Results for crystals of space group Cm: formation energy, longitudinal speed of sound and Poisson's ratio

Calculated values of formation energy, longitudinal speed of sound and Poisson's ratio follow for 9 crystals of space group Cm. Method: PET-MAD-S 1.6. Program: UPET.

```
crystal       formation energy (eV/atom)  longitudinal speed of sound (km/s)  Poisson's ratio
Al2GaAu3Te6                        -0.26                               3.194           0.3642
In8SbAs6P                          -0.35                               3.967           0.3108
Al3In2Sb2P3                        -0.38                               4.968           0.2799
Ga2InAsN2                          -0.26                               5.595           0.2924
SiGe                                0.00                               6.012           0.2451
ZrHf5C5N                           -1.29                               6.172           0.1921
AlInBP3                            -0.32                               6.773           0.2442
Al3Ga2InP2N4                       -0.60                               7.226           0.2743
Sc3AlGa3N7                         -1.20                               8.489           0.2459
```

At the top of the range in longitudinal speed of sound stands Sc3AlGa3N7, with 8.489 km/s. At the bottom stands Al2GaAu3Te6, with 3.194 km/s. Crystals with a higher longitudinal speed of sound mostly have a lower Poisson's ratio. Not every pair follows the tendency. Sc3AlGa3N7 has a higher longitudinal speed of sound than ZrHf5C5N (8.489 km/s and 6.172 km/s), but its Poisson's ratio is higher (0.2459 and 0.1921). A further exception is Al3Ga2InP2N4 against SiGe. Its longitudinal speed of sound is higher, 7.226 km/s to 6.012 km/s, but its Poisson's ratio, 0.2743, is higher than the 0.2451 of SiGe.